For 6 crystals of space group C2/c that contain carbon, the table gives the volume per atom, lattice parameter c and refractive index that PBEsol calculations in VASP yield. The calculations do not produce the mean atomic mass. It follows from the formula.

\begin{tabular}{lrrrr}
\hline
crystal & mean atomic mass (u) & volume per atom (Å³) & c (Å) & long-wavelength refractive index \\
\hline
CaC2 & 21 & 15.60 & 7.300 & 2.0 \\
SrC2S2N2 & 29 & 18.57 & 8.012 & 1.9 \\
BaC2S2N2 & 36 & 20.99 & 8.410 & 1.9 \\
CO2 & 15 & 7.71 & 7.263 & 1.8 \\
CsLuC2O6 & 43 & 15.08 & 7.467 & 1.7 \\
Li2CO3 & 12 & 9.70 & 6.138 & 1.6 \\
\hline
\end{tabular}

Of all entries, BaC2S2N2 has the largest lattice parameter c, at 8.410 Å, and Li2CO3 the smallest lattice parameter c, at 6.138 Å. When we move to crystals whose volume per atom is larger, the lattice parameter c mostly becomes larger too. CaC2 runs against this tendency: its volume per atom is larger than that of CsLuC2O6 (15.60 Å³ against 15.08 Å³), yet its lattice parameter c is smaller (7.300 Å against 7.467 Å). The 3 crystals that contain oxygen have a mean lattice parameter c of 6.956 Å, the others a mean of 7.907 Å.